We collect here the formation energy, shear modulus, effective electron mass and static permittivity of 7 crystals of space group P-3m1 that contain fluorine. PBEsol calculations in VASP 6.6.1 provide every value.

| crystal | formation energy (eV/atom) | shear modulus (GPa) | electron mass (mₑ) | static relative permittivity |
|---|---|---|---|---|
| Al2GaF9 | -3.25 | 71 | 0.563 | 5.3 |
| AlGa2F9 | -2.93 | 64 | 0.472 | 5.9 |
| Al2InF9 | -3.20 | 55 | 0.615 | 6.6 |
| Lu2YF9 | -4.15 | 47 | 0.527 | 10.4 |
| AlIn2F9 | -2.84 | 43 | 0.481 | 6.2 |
| K2GeF6 | -2.78 | 13 | 0.664 | 7.5 |
| Cs2NaF3 | -2.60 | 10 | 0.421 | 11.4 |

Of all entries, Al2GaF9 shows the highest shear modulus (71 GPa), while Cs2NaF3 shows the lowest (10 GPa). As a rule, the crystals with the higher static permittivity show the lower shear modulus. Al2InF9 and AlIn2F9 run against this trend: Al2InF9 has the higher static permittivity (6.6 against 6.2), yet its shear modulus is higher, 55 GPa against 43 GPa. A mean shear modulus of 58 GPa characterizes the 4 crystals that contain aluminium, while the remaining crystals average 23 GPa.